# Crystals of space group P-1 compared by densities

The following table gives calculated densities for 14 crystals of space group P-1. The calculations used MACE-MPA-0 and were carried out in MACE. Note for newcomers: the mean atomic mass column comes from the chemical formula, not from the calculations.

| crystal | density (g/cm³) | mean atomic mass (u) |
|---|---|---|
| CsKTl2O2 | 6.25 | 102 |
| NaLiAg8Cl10 | 4.72 | 62 |
| Ba2LaRuO6 | 6.29 | 61 |
| BaSrCu2O4 | 5.42 | 52 |
| CuWO4 | 7.25 | 52 |
| Cs2Li2SiO4 | 4.09 | 41 |
| TiGeSn2O8 | 5.92 | 40 |
| SiGeSn2O8 | 6.09 | 39 |
| CaMg5W2O12 | 5.26 | 36 |
| CaCd3C4O12 | 4.09 | 31 |
| MnAlO3 | 4.37 | 26 |
| Na4SeO5 | 3.16 | 25 |
| MgMoH2O5 | 2.96 | 22 |
| K2Si4O9 | 2.20 | 22 |

Sorting by density and by mean atomic mass gives broadly similar orders, since crystals with a higher density tend to have a higher mean atomic mass. When SiGeSn2O8 and NaLiAg8Cl10 are compared, the tendency is reversed: SiGeSn2O8 has the higher density, 6.09 g/cm³ against 4.72 g/cm³, yet its mean atomic mass is lower, 39 u against 62 u.

Density equals mean atomic mass divided by volume per atom. The atoms of NaLiAg8Cl10 are heavier than those of SiGeSn2O8, but they occupy 21.9 Å³ each against 10.6 Å³. The larger volume is enough to make NaLiAg8Cl10 the less dense crystal. Of the crystals listed, CuWO4 has the highest density (7.25 g/cm³) and K2Si4O9 has the lowest density (2.20 g/cm³). With almost equal density, 6.25 g/cm³ for CsKTl2O2 and 6.29 g/cm³ for Ba2LaRuO6, the two crystals still differ clearly in mean atomic mass, at 102 u and 61 u.

Whether all of these crystals can be made is not something these calculations show, and a few exist only on paper.